For each of 11 films with (100) faces, the table gives the mean nearest-neighbour distance and surface energy as calculated with PET-OMat-S in UPET.

```
crystal         crystal structure    film  mean nearest-neighbour distance (Å)  surface energy (J/m²)
NiSb2(100)                   Pnnm  10.4 Å                               2.4915                   0.98
Cu3Sn(100)                   Pmmn   4.3 Å                               2.6046                   0.97
LaCu2Sn2(100)              P4/nmm   6.7 Å                               2.7290                   0.91
CoNiSi2(100)               Pmn2_1   6.3 Å                               2.2343                   1.90
YVAl6(100)                   I4mm   4.0 Å                               2.7006                   1.27
CoGe(100)                    C2/m  11.4 Å                               2.3746                   1.65
BaSrSi4(100)                I-4m2   9.0 Å                               2.6279                   0.67
Sr2ZrSnO6(100)             P4/mbm   5.8 Å                               2.1062                   0.86
VPt3(100)                  I4/mmm   7.7 Å                               2.6377                   2.20
Sc4AlN5(100)                 I4/m  10.4 Å                               2.1028                   1.60
GdNiSi(100)                P4/nmm   4.0 Å                               2.4162                   1.16
```

No crystal in the table exceeds VPt3(100) in surface energy (2.20 J/m²), and none falls below BaSrSi4(100) (0.67 J/m²). No trend linking surface energy to mean nearest-neighbour distance is evident in the data. Mean surface energy: 0.91 J/m² for the 3 crystals that contain tin, 1.43 J/m² for the rest.